Crystals that contain barium: calculated volume per atom, formation energy and maximum zone-centre phonon frequency without LO shift

The table below lists the volume per atom, formation energy and maximum zone-centre phonon frequency without LO shift of 15 crystals that contain barium, calculated with MACE-MPA-0 in MACE.

```
crystal,volume per atom (Å³),formation energy (eV/atom),"max. phonon at Γ, no LO shift (cm⁻¹)"
BaHf2PbS6 (P4/mmm),24.534,-1.37,394
Ba3Nb2SnO9 (P6_3/mmc),17.070,-2.71,761
Ba3ZrHf2O9 (P-3m1),15.051,-3.48,746
Ba2Sn3O8 (C2/m),16.768,-2.23,567
BaAu2SnO4 (P-3m1),19.566,-1.12,599
BaZr2PbO6 (Amm2),15.339,-2.98,701
Ba3GeS4 (Pm-3m),30.930,-1.49,188
Ba2ScTaO6 (P4/mmm),14.496,-3.27,732
BaCo2CN (Fmmm),17.121,-0.10,683
BaCaZr2O6 (Pmm2),15.139,-3.34,731
BaCaZr2O6 (P4/mmm),14.903,-3.30,784
Ba2ZrRuO6 (P4/mmm),14.492,-2.62,657
Ba2CaAs2 (Cmc2_1),36.733,-1.13,198
BaCaCu2O4 (Amm2),15.186,-1.77,616
Ba3HfGeO7 (I4mm),15.300,-2.87,618
```

The highest formation energy in the table is that of BaCo2CN, at −0.10 eV/atom, whereas Ba3ZrHf2O9, at −3.48 eV/atom, has the lowest. There is a tendency for the volume per atom to increase along with the formation energy: crystals with a higher formation energy mostly have a larger volume per atom. An exception is Ba2ZrRuO6: its formation energy (−2.62 eV/atom) is higher than that of BaCaZr2O6 (Pmm2) (−3.34 eV/atom), yet its volume per atom (14.492 Å³) is smaller than that of BaCaZr2O6 (Pmm2) (15.139 Å³). For BaAu2SnO4 and Ba2CaAs2, the formation energy is almost equal (−1.12 eV/atom and −1.13 eV/atom), but the volume per atom is 19.566 Å³ and 36.733 Å³, respectively.